**Calculated maximum gap near the Fermi level and defect formation energy for point defects in crystals that contain selenium**

Calculated values of maximum gap near the Fermi level and defect formation energy are given for 12 point defects in crystals that contain selenium. The calculations used r2SCAN in VASP 6.6.1.

| crystal | crystal structure | defect | max. gap near the Fermi level (eV) | defect formation energy (eV) |
|---|---|---|---|---|
| BeCd3Se2S2 | Cmm2 | F interstitial, cell of 33 atoms | 1.719 | -1.93 |
| K2Se3 | Cmc2_1 | Se vacancy (7-fold site), cell of 29 atoms | 0.942 | -0.74 |
| Zn2SeS | R3m | S-on-Se antisite, cell of 28 atoms | 2.103 | -0.30 |
| Cd5Hg2Te6Se | Imm2 | Cd interstitial, cell of 29 atoms | 0.481 | 1.16 |
| HfSn3SeS7 | R3m | S vacancy (site 2 of 3), cell of 23 atoms | 0.565 | 1.57 |
| MgZnSe2 | R-3m | Se interstitial, cell of 29 atoms | 1.591 | 1.81 |
| MgMnCr4Se8 | F-43m | Se vacancy (next to 3 Cr and 1 Mn), cell of 27 atoms | 0.213 | 3.36 |
| ZnCd3HgSe5 | Cm | Cd vacancy (site 2 of 4), cell of 39 atoms | 0.852 | 3.41 |
| Mg4CdSe5 | R3m | Se vacancy (site 1 of 5), cell of 29 atoms | 2.121 | 3.91 |
| CdSe | zinc blende | Cd interstitial, cell of 33 atoms | 0.736 | 3.92 |
| In2Se3 | P6_1 | Se-on-In antisite (4-fold site), cell of 30 atoms | 0.649 | 4.51 |
| Al2CdSe4 | I-4 | Al vacancy (site 1 of 2), cell of 34 atoms | 0.743 | 4.66 |

The Se vacancy in Mg4CdSe5 has the largest maximum gap near the Fermi level (2.121 eV), while the Se vacancy in MgMnCr4Se8 has the smallest maximum gap near the Fermi level (0.213 eV). No clear link between the defect formation energy and the maximum gap near the Fermi level appears in these data. Crystals that contain zinc (3 in the table) average 1.515 eV in maximum gap near the Fermi level, and the rest 0.908 eV. The Se vacancy in Mg4CdSe5 (3.91 eV) and the Cd interstitial in CdSe (3.92 eV) differ little in defect formation energy. Their maximum gap near the Fermi level, however, is 2.121 eV and 0.736 eV respectively. All defects are neutral. Their energies refer to atoms exchanged with the pure elements.